# Computed density and mean nearest-neighbour distance for crystals that contain molybdenum

Below are 9 crystals that contain molybdenum with their density and mean nearest-neighbour distance. We computed them with rev-vdW-DF2, using VASP. Unlike the other columns, the mean atomic mass follows directly from the formula.

\begin{tabular}{lrrrr}
\hline
crystal & structure & density (g/cm³) & mean nearest-neighbour distance (Å) & mean atomic mass (u) \\
\hline
Mo2Te3Se & P3m1 & 7.5 & 2.672 & 108.9 \\
TaMoSe4 & C2/m & 7.7 & 2.564 & 98.8 \\
TiMoTe3S & P3m1 & 6.4 & 2.641 & 93.1 \\
ZrMoSnSe6 & P3m1 & 6.1 & 2.661 & 86.6 \\
WMoN2 & P-3m1 & 12.7 & 2.160 & 77.0 \\
MoSnS4 & P-3m1 & 4.7 & 2.503 & 57.1 \\
MoN & rock salt & 9.0 & 2.162 & 55.0 \\
MoPF & P-6m2 & 5.4 & 2.382 & 48.6 \\
WMoO6 & P4/n & 5.8 & 1.824 & 47.0 \\
\hline
\end{tabular}

A larger mean nearest-neighbour distance tends to go with a higher mean atomic mass. Compare ZrMoSnSe6 and TaMoSe4. ZrMoSnSe6 has a larger mean nearest-neighbour distance (2.661 Å, against 2.564 Å for TaMoSe4), but a lower mean atomic mass (86.6 u, against 98.8 u). The largest mean nearest-neighbour distance is found for Mo2Te3Se (2.672 Å), the smallest mean nearest-neighbour distance for WMoO6 (1.824 Å).